Crystals that contain carbon, with calculated mean nearest-neighbour distance and minimum direct gap

The table listed the mean nearest-neighbour distance and minimum direct gap of 9 crystals that contain carbon, calculated with r2SCAN+rVV10 in VASP.

| crystal | structure | mean nearest-neighbour distance (Å) | minimum direct gap (eV) |
|---|---|---|---|
| Se2C | Pna2_1 | 1.696 | 2.49 |
| CS2 | rutile | 1.548 | 3.11 |
| Sc2CCl2 | P-3m1 | 2.435 | 1.42 |
| K2PtC2 | P-3m1 | 2.092 | 1.05 |
| Be2C | antifluorite | 1.873 | 4.61 |
| Sn2CO2 | I-4m2 | 2.034 | 0.57 |
| GeC3 | Imm2 | 1.638 | 0.87 |
| SiC | P6_3/mmc | 1.777 | 1.37 |
| SnC | P6_3mc | 2.184 | 1.06 |

No clear relation between the mean nearest-neighbour distance and the minimum direct gap appeared in this table. The largest minimum direct gap was calculated for Be2C, at 4.61 eV, and the smallest minimum direct gap for Sn2CO2, at 0.57 eV.